**Crystals that contain scandium: calculated band gaps**

Table 1 gives calculated values of band gaps for 6 crystals that contain scandium. The calculations used HSE03 and were run in the unnamed code. The geometries used here come from an earlier relaxation with PBE. The mean atomic mass is included for reference. It is obtained from the formula rather than computed.

```
crystal	structure	mean atomic mass (u)	band gap (eV)
ScAl3Ga2N6	P3m1	29.1	3.8
YSc3AlN5	R3m	32.1	0.9
Sc3Ga2N5	I4/mmm	34.4	1.4
ScGa3O6	Cm	35.0	4.0
LuSc2AlO6	R3	38.8	6.0
Y2ScInN4	I4/mmm	49.2	1.2
```

The table shows no clear relation between the mean atomic mass and the band gap. Across the table, the band gap is largest for LuSc2AlO6 and smallest for YSc3AlN5. The two values are 6.0 eV and 0.9 eV. With 34.4 u and 35.0 u, the mean atomic masses of Sc3Ga2N5 and ScGa3O6 are close. Their band gaps of 1.4 eV and 4.0 eV are not.